Crystals that contain tantalum: minimum optical phonon frequency, elastic constant C44 and elastic constant C33

The following values of minimum optical phonon frequency, elastic constant C44 and elastic constant C33 were calculated for 14 crystals that contain tantalum with PET-OMat-S, using UPET.

```
crystal     structure  min. optical phonon at Γ (cm⁻¹)  C44 (GPa)  C33 (GPa)
Ta4NbC4          I4/m                           140.11     141.97      585.3
Zr2TaNbN4       P-6m2                            92.73     120.50      514.7
TaPt           P4/nmm                           103.92     113.48      325.0
TaAlCu2          P4mm                           118.69     107.84      151.3
TaNi6Si4        P-6m2                           105.23      97.51      280.0
TaW4N5          P-6m2                            47.22      91.28      535.4
Li2TaAsO6        P4/m                          -220.68      88.52      433.0
Ta4V6SiSn       P-3m1                            81.26      77.59      292.8
Ti2TaCo8Mo       P3m1                            41.90      62.86      318.5
Ta2Si3C5          R3m                            68.80      61.37      441.3
TaAl10Co          R-3                            97.12      58.81      200.9
ZrTaC            P3m1                            24.87      46.54      329.2
TaRuCN           P3m1                            35.45      24.91      521.6
TaNbSi2        P4/mmm                           -76.10      14.95      323.9
```

Where the elastic constant C44 is higher, the minimum optical phonon frequency is usually higher as well. TaW4N5 and TaAl10Co run against this tendency: TaW4N5 has the higher elastic constant C44 (91.28 GPa against 58.81 GPa), yet its minimum optical phonon frequency is lower (47.22 cm⁻¹ against 97.12 cm⁻¹). Of the crystals listed, Ta4NbC4 has the highest minimum optical phonon frequency (140.11 cm⁻¹) and Li2TaAsO6 the lowest minimum optical phonon frequency (-220.68 cm⁻¹).

A negative frequency in the phonon table stands for an imaginary mode and shows that the structure cannot be regarded as stable in this form.